Below are 13 point defects in crystals that contain molybdenum. For each, the density of states near the Fermi level and distance to the site's neighbours were calculated with PBEsol, using GPAW 26.7.0.

| crystal | crystal structure | defect | DOS within 0.4 eV of the Fermi level (states/eV per atom) | mean distance to neighbours (Å) |
|---|---|---|---|---|
| Pt2MoSi3 | Pmc2_1 | 12.5% Pd | 0.222 | 2.454 |
| MoGe2 | Pnma | 6.25% Si | 0.144 | 2.756 |
| MoSnS4 | – | 16.7% Ta, sheet | 0.373 | 2.465 |
| Mo4SiGe7 | Pm | 14.3% Al | 0.280 | 2.608 |
| TaWMoP3 | Cm | 16.7% C | 0.375 | 2.343 |
| WMoSi4 | Cmme | 12.5% Ge | 0.138 | 2.638 |
| Mo2As3P | Cm | 16.7% Si | 0.334 | 2.716 |
| WMoTe4 | – | 4.17% P, sheet | 0.271 | 2.435 |
| MoB2 | P6/mmm | Cr-doped, cell of 24 atoms | 0.518 | 2.352 |
| TiMo7 | Cmmm | 14.3% Nb | 0.627 | 2.726 |
| WMoSi2Ge2 | P4mm | 12.5% Ga | 0.212 | 2.668 |
| Mo3Ge | Pm-3n | 25% Ga | 0.496 | 2.747 |
| HfMo2 | cubic Laves | Zr-doped, cell of 24 atoms | 0.580 | 3.146 |

Among these crystals, the distance to the site's neighbours of Zr-doped HfMo2 is largest, namely 3.146 Å. That of TaWMoP3 with 16.7% C is smallest, namely 2.343 Å. In this table, the density of states near the Fermi level and the distance to the site's neighbours show no clear relation.